The maximum atomic spin moment and maximum gap near the Fermi level reported here for 13 point defects in crystals that contain sulfur are calculated values. They were obtained with GPAW, using HSE06@PBE. The geometries were not relaxed in these calculations but had been optimized earlier with r2SCAN.

```
crystal      crystal structure                                      defect  max. spin moment of an atom (μB)  max. gap near the Fermi level (eV)
MoSeS                        –                             8.33% Bi, sheet                             0.252                                 0.6
Na2SO4                    Fddd                  Pt-doped, cell of 28 atoms                             0.748                                 2.9
AlPS4                      I-4          Al-on-P antisite, cell of 30 atoms                             0.223                                 2.6
Ag3AsS3                    R3c                                      25% Si                             0.214                                 1.0
Mg2ZnSe2S                I-4m2                                      20% As                             0.221                                 1.3
Mg2ZnCdS2O2                 Pm                                     12.5% N                             0.244                                 1.4
KAuS                      Cmcm                   P-doped, cell of 24 atoms                             0.221                                 1.4
AlGaS3                      Cm  Al vacancy (4-fold site), cell of 29 atoms                             0.292                                 1.1
MgCdSeS                   Pmm2                  As-doped, cell of 32 atoms                             0.227                                 1.0
LiHS                    Pmc2_1                  Sb-doped, cell of 24 atoms                             0.286                                 2.0
ZnAl2S4                    I-4                                      10% Ge                             0.147                                 2.2
MgS                   wurtzite                                    4.17% As                             0.242                                 2.2
GeCS4                      I-4                  Sb-doped, cell of 30 atoms                             0.110                                 1.1
```

The maximum atomic spin moment ranges from 0.110 μB for Sb-doped GeCS4 to 0.748 μB for Pt-doped Na2SO4. No clear relation between the maximum gap near the Fermi level and the maximum atomic spin moment is apparent in this table.